Table of band gaps for crystals that contain molybdenum

Calculated values, HSE06@PBE in GPAW: band gaps for 20 crystals that contain molybdenum, one row per crystal. I used structures relaxed beforehand with r2SCAN+D3(BJ). The mean atomic mass is fixed by the formula, so it is not part of the calculated results.

```
crystal       structure  mean atomic mass (u)  band gap (eV)
Mo2Se3S            P2/m                 76.81           1.24
Mo2Se3S           P-6m2                 76.81           0.87
WMoSe4             Pmma                 99.28           1.31
Mo2TeSe3           P3m1                 92.74           1.13
W3MoTeSe3S4          Pm                 95.02           1.13
WMoTe2Se2         P-6m2                115.49           0.98
Mo2TeS3            P3m1                 69.28           0.75
Mo2TeSe2S          P3m1                 84.92           0.97
WMoSe2S2          P-6m2                 83.64           1.01
MoTeSe             C2/m                100.84           1.18
Mo3TeSe5             Cm                 90.03           1.26
W2MoS6               Cm                 72.89           1.48
MoTe4Br             P-1                114.38           1.21
W3MoTe2Se2S4         Pm                 99.07           1.13
Mo2Se3S            P3m1                 76.81           1.25
MoS3             P4/ncc                 48.03           1.60
WMoSe4               Cm                 99.28           1.36
W3MoTe2Se3S3         Pm                102.98           1.00
MoS2           P6_3/mmc                 53.36           1.39
W3MoTe2S6            Pm                 91.25           1.11
```

The band gap runs from 0.75 eV for Mo2TeS3 up to 1.60 eV for MoS3. I checked whether the mean atomic mass tracks the band gap, and in this set it does not in any clear way. I split the table: the 11 crystals that contain tellurium average 1.08 eV in band gap, the remaining ones 1.28 eV. The band gap hardly separates WMoTe2Se2 from Mo2TeSe2S (0.98 eV against 0.97 eV), while the mean atomic mass does: 115.49 u against 84.92 u.